# Computed density of states near the Fermi level and net spin moment per atom of films with (111) faces

We calculated the density of states near the Fermi level and net spin moment per atom of 12 films with (111) faces with LDA in FLEUR, and the table collects the results. A relaxation with PBE preceded these calculations and fixed the structures.

```
crystal,crystal structure,film,DOS within 0.2 eV of the Fermi level (states/eV per atom),net moment per atom (μB)
La2CeSn9(111),–,"8 Å, La at the surface",0.9,0.1
Ni3Ag2(111),–,"10 Å, Ag at the surface",1.3,0.3
CoRu(111),–,"8 Å, Ru at the surface",1.7,0.5
FeNi3(111),Cu3Au type,8.2 Å,0.9,1.2
Fe2Ni3(111),–,"10 Å, Fe at the surface",1.5,1.3
Ni3Au2(111),–,"10 Å, Au at the surface",1.3,0.3
CoRh(111),–,"8 Å, Rh at the surface",1.7,1.1
Fe3Pt(111),Cu3Au type,8.6 Å,1.3,2.1
CoNi(111),–,"8 Å, Ni at the surface",1.5,1.2
CeY2Sn9(111),–,"8 Å, Y at the surface",0.9,0.1
Ni(111),fcc,10.2 Å,1.9,0.6
Co(111),fcc,14.2 Å,1.2,1.6
```

Averaged over the 3 crystals that contain iron, the net spin moment per atom is 1.5 μB. For the remaining crystals the mean is 0.6 μB. Knowing the density of states near the Fermi level of a crystal in this table says little about its net spin moment per atom.